The formation energy, band gap and volume per atom of crystals of 5 elements

The table covers 7 crystals of 5 elements. Its columns give the formation energy, band gap and volume per atom, as calculated with r2SCAN in VASP 6.6.1.

```
crystal       structure  formation energy (eV/atom)  band gap (eV)  volume per atom (Å³)
MnGeSb2TeSe4         Cm                       −0.30            0.0                  27.0
ZnCu2GeSe2S2     Pmn2_1                       −0.50            0.6                  20.1
Zr2HfMoC2N2          Cm                       −0.88            0.0                  12.4
ScAlSnPbO6           R3                       −2.52            2.8                  12.1
SrMgHfTiO6        F-43m                       −3.22            2.3                  12.5
BaCaZrHfO6          I-4                       −3.65            4.4                  13.8
BaSrZrHfO6       P4/mmm                       −3.68            3.9                  14.4
```

The table shows a tendency. The larger the band gap, the lower the formation energy, in most cases. ZnCu2GeSe2S2 and Zr2HfMoC2N2 are an exception. ZnCu2GeSe2S2 has the larger band gap (0.6 eV against 0.0 eV). Yet its formation energy is higher, at −0.50 eV/atom against −0.88 eV/atom.